**Calculated shear modulus, formation energy and Poisson's ratio for crystals of four elements**

The table lists 9 crystals of four elements with their shear modulus, formation energy and Poisson's ratio. Every value comes from my PET-OMAD-S calculations in UPET 0.3.1.

| crystal | shear modulus (GPa) | formation energy (eV/atom) | Poisson's ratio |
|---|---|---|---|
| GaIn3As2P2 (R3m) | 29 | -0.207 | 0.295 |
| Ta12Si2GeSn (Fm-3) | 83 | -0.227 | 0.308 |
| ZrSiCN (P4/mmm) | 138 | -0.463 | 0.209 |
| Li4ZnCd3As4 (P-43m) | 33 | -0.473 | 0.239 |
| GaInCu2S4 (I-42m) | 28 | -0.561 | 0.342 |
| Be3Cd3Se5S (P3m1) | 24 | -0.607 | 0.328 |
| Zn3BeSeS3 (P3m1) | 37 | -0.825 | 0.292 |
| Mg5TeSe3S (Cm) | 40 | -1.193 | 0.230 |
| Hf3Ta2Nb2N7 (R3m) | 140 | -1.482 | 0.283 |

I see a general trend: a higher Poisson's ratio usually comes with a lower shear modulus. Ta12Si2GeSn and Li4ZnCd3As4 don't fit the trend. Although Ta12Si2GeSn has the higher Poisson's ratio (0.308 versus 0.239), its shear modulus is higher: 83 GPa against 33 GPa.

I get the highest shear modulus for Hf3Ta2Nb2N7 (140 GPa) and the lowest shear modulus for Be3Cd3Se5S (24 GPa). Among the 4 crystals that contain sulfur, the mean shear modulus is 32 GPa, compared with 85 GPa for the remaining ones.